Calculations with PBEsol in GPAW provide the density, formation energy and lattice parameter a of the 15 crystals of space group Fddd gathered in the table below.

```
crystal,density (g/cm³),formation energy (eV/atom),a (Å)
Ga2Ru,9.538,-0.455,4.73
Cd2Co,9.251,0.179,5.16
TaSi2,9.095,-0.540,4.76
ZrGe2,7.444,-0.653,5.22
Na2Pd3Se4,5.727,-0.568,6.56
Rb2Pd3Se4,5.659,-0.703,6.35
K2Pd3Se4,5.329,-0.686,6.30
ZrSi2,5.035,-0.672,5.07
K2VAgTe4,4.766,-0.531,6.18
VSi2,4.724,-0.555,4.52
Cs2TaAgS4,4.496,-1.096,5.88
K2VAgSe4,4.172,-0.819,5.87
TiSi2,4.159,-0.661,4.77
Cs2NaTaS4,3.589,-1.241,6.61
K2VAgS4,3.030,-0.958,5.68
```

The density and the formation energy tend to go together: where the density is higher, the formation energy is mostly higher as well. The tendency does not hold everywhere. Compared with K2VAgTe4, ZrGe2 has the higher density (7.444 g/cm³ against 4.766 g/cm³) but a formation energy that is lower, -0.653 eV/atom against -0.531 eV/atom. The formation energy decreases throughout the series Na2Pd3Se4 -0.568 eV/atom, K2Pd3Se4 -0.686 eV/atom, Rb2Pd3Se4 -0.703 eV/atom, in which one element descends its group of the periodic table.